The table below lists the change in volume per atom, maximum gap near the Fermi level and distance to the site's neighbours of 19 point defects in crystals that contain selenium, all calculated with PBE+D3(BJ) in the unnamed plane-wave code.

```
crystal,crystal structure,defect,change in volume (%),max. gap near the Fermi level (eV),mean distance to neighbours (Å)
Ga3InSe3S,P3m1,"Sn-doped, cell of 32 atoms",0.5,0.22,2.692
WMoTe2Se2,P3m1,"Sb-doped, cell of 24 atoms",3.3,0.23,2.856
InSe,R3m,"Si-doped, cell of 28 atoms",-0.7,0.25,2.439
Sn2Se3S,P3m1,5.56% Bi,0.5,0.39,2.843
Ga2TeSe,R3m,"Cl-doped, −0.5% biaxial strain in the (0001) plane, cell of 28 atoms",-0.1,0.41,2.615
Mo2TeSe3,P3m1,"As-doped, −1.5% biaxial strain in the (0001) plane, cell of 54 atoms",-0.8,0.43,2.550
W4Te3Se5,Cm,"Sb-doped, cell of 24 atoms",0.3,0.55,2.728
Mo4Se5S3,Cm,"Ta-doped, cell of 24 atoms",0.4,0.56,2.528
WMoSe2S2,Cm,"P-doped, cell of 36 atoms",-1.2,0.58,2.427
WMo3Se3S5,Pm,"Re-doped, cell of 24 atoms",-0.9,0.59,2.423
WSeS,C2/m,"Br-doped, cell of 24 atoms",0.7,0.63,2.621
W2SeS3,P-3m1,"As-doped, cell of 36 atoms",-0.7,0.65,2.540
WSe2,P6_3/mmc,"Cl-doped, −0.5% biaxial strain in the (0001) plane, cell of 24 atoms",-0.3,0.69,2.499
W2TeSe3,P3m1,11.1% P,-0.9,0.72,2.440
W4Se5S3,Cm,"As-doped, cell of 24 atoms",-0.7,0.73,2.549
SnSeS,P3m1,"Cl-doped, −1.2% biaxial strain in the (0001) plane, cell of 27 atoms",1.0,0.74,2.775
W3Se2S4,Cm,5% Cl,0.0,0.84,2.480
Al8Se5S3,Pm,"Cd-doped, cell of 32 atoms",-0.2,0.88,2.612
Al4Se3S,P3m1,11.1% As,0.0,0.93,2.427
```

The largest distance to the site's neighbours in the table belongs to Sb-doped WMoTe2Se2 (2.856 Å), the smallest to Re-doped WMo3Se3S5 (2.423 Å). As a rule, though not always, a crystal with a larger distance to the site's neighbours also has a larger change in volume per atom. As-doped Mo2TeSe3 and Al4Se3S with 11.1% As show that the rule can fail. The distance to the site's neighbours is larger for As-doped Mo2TeSe3 (2.550 Å) than for Al4Se3S with 11.1% As (2.427 Å), whereas the change in volume per atom is smaller for As-doped Mo2TeSe3 (-0.8 %) than for Al4Se3S with 11.1% As (0.0 %). A further exception is found for Cl-doped Ga2TeSe and Ta-doped Mo4Se5S3. The distance to the site's neighbours of Cl-doped Ga2TeSe is larger (2.615 Å against 2.528 Å), yet its change in volume per atom is smaller (-0.1 % against 0.4 %). In distance to the site's neighbours, Sb-doped WMoTe2Se2 and Sn2Se3S with 5.56% Bi hardly differ (2.856 Å against 2.843 Å). In change in volume per atom, however, they are well apart, at 3.3 % and 0.5 %.